## Surface energy and band gap of films with (010) faces that contain sulfur

Take 11 films with (010) faces that contain sulfur. Their surface energy and band gap, as listed below, were obtained from LDA calculations in VASP.

```
crystal,crystal structure,film,surface energy (J/m²),band gap (eV)
IrSbS(010),Pmn2_1,9.8 Å,2.06,0.000
La2S3(010),Pnma,8.2 Å,1.06,1.551
MgZn2S3(010),Cm,11.5 Å,0.67,2.547
PdS2(010),Pbca,5.6 Å,0.61,0.610
K2PtS2(010),Immm,13.7 Å,0.58,0.554
ZnCdHgS3(010),Imm2,7.9 Å,0.48,1.235
BiSb3Te4S2(010),Cm,8.3 Å,0.41,0.828
Sb4Te3S3(010),C2/m,8.1 Å,0.40,0.764
Bi3SbTe4S2(010),Cm,4.2 Å,0.37,1.080
GeSnS2(010),Cm,7.7 Å,0.33,0.724
BaSnS2(010),P2_1/c,11.9 Å,0.29,1.682
```

Sorting by surface energy does not sort the band gap. The two look unrelated in this set of crystals. In the table, IrSbS(010) has the highest surface energy. That value is 2.06 J/m². At the other end sits BaSnS2(010), with 0.29 J/m².